# Calculated elastic constant C12, elastic constant C11, Debye temperature and shear modulus of crystals that contain iron

The table below lists the elastic constant C12, elastic constant C11, Debye temperature and shear modulus of 10 crystals that contain iron, all calculated with MACE-MPA-0 in MACE 0.3.16.

```
crystal    structure  C12 (GPa)  C11 (GPa)  elastic Debye temperature (K)  shear modulus (GPa)
FeCo4Ni3       P-4m2        152     273.29                         505.67                101.2
TiFeO3           R32        146     207.85                         382.45                 29.0
V2MnFe        P4/mmm        139     345.60                         521.23                 95.2
TiAlFeCo       F-43m        129     315.22                         598.51                111.7
Al3Fe2        I4/mmm        118     228.04                         618.89                 97.9
Fe5CuRh4        P4/m        116     266.06                         319.11                 47.4
LiFePt2       P4/mmm        112     240.26                         297.90                 62.5
TiVFe2        P4/mmm        106     246.97                         487.31                 81.5
NaNb2FeO6     P4/mmm         96     366.22                         579.77                 77.3
FeBiSO2         P4mm         92     181.32                         319.09                 38.8
```

No crystal in the table has a shear modulus above that of TiAlFeCo, which comes to 111.7 GPa, and none falls below that of TiFeO3, at 29.0 GPa. On the whole, crystals with a higher shear modulus also have a higher Debye temperature, though the rule is not strict. One pair that breaks the pattern is LiFePt2 and TiFeO3. Although LiFePt2 has a higher shear modulus (62.5 GPa, compared with 29.0 GPa for TiFeO3), its Debye temperature is lower (297.90 K, compared with 382.45 K). If the table is split in two, the 3 crystals that contain oxygen average 48.4 GPa in shear modulus, while the remaining ones average 85.3 GPa.

These results do not reveal whether each crystal can be produced in practice. A few of them exist only on paper.